Below are the gap between filled and empty levels, outward shift of the neighbours and maximum shift of a host atom for 8 point defects in crystals that contain oxygen. All values are my own calculations, done with PBEsol in Quantum ESPRESSO 7.5.

```
crystal,crystal structure,defect,gap between filled and empty levels (eV),mean outward shift of neighbours (Å),max. shift of a host atom (Å)
SiO2,P3_221,"O vacancy, cell of 26 atoms",5.58,-0.31,0.51
ZnPbO2,P4/nmm,"Pb-on-Zn antisite, cell of 32 atoms",1.12,0.17,0.50
Zr3TiO8,I-42m,"Zr vacancy (8-fold site), cell of 23 atoms",0.00,0.21,0.35
Cr2CoO4,spinel,"Cr vacancy, cell of 27 atoms",0.00,0.20,0.24
MgGeO3,C2/m,"O vacancy (next to 1 Ge and 2 Mg), cell of 29 atoms",2.82,0.03,0.23
MgSb2O6,P4_2/mnm,"Sb-on-Mg antisite, cell of 36 atoms",0.00,0.10,0.14
SiGeO4,Pmmm,"Ge-on-Si antisite (site 1 of 2), cell of 36 atoms",2.91,0.07,0.08
MgZnO2,P-6m2,"Zn-on-Mg antisite, cell of 32 atoms",1.17,0.02,0.04
```

Sorting by outward shift of the neighbours roughly reverses the order by gap between filled and empty levels, since larger outward shifts of the neighbours tend to come with smaller gaps between filled and empty levels. The Ge-on-Si antisite in SiGeO4 and the Zn-on-Mg antisite in MgZnO2 go against this. The Ge-on-Si antisite in SiGeO4 has the larger outward shift of the neighbours of the two, 0.07 Å compared with 0.02 Å, but its gap between filled and empty levels, 2.91 eV, is larger than the 1.17 eV of the Zn-on-Mg antisite in MgZnO2.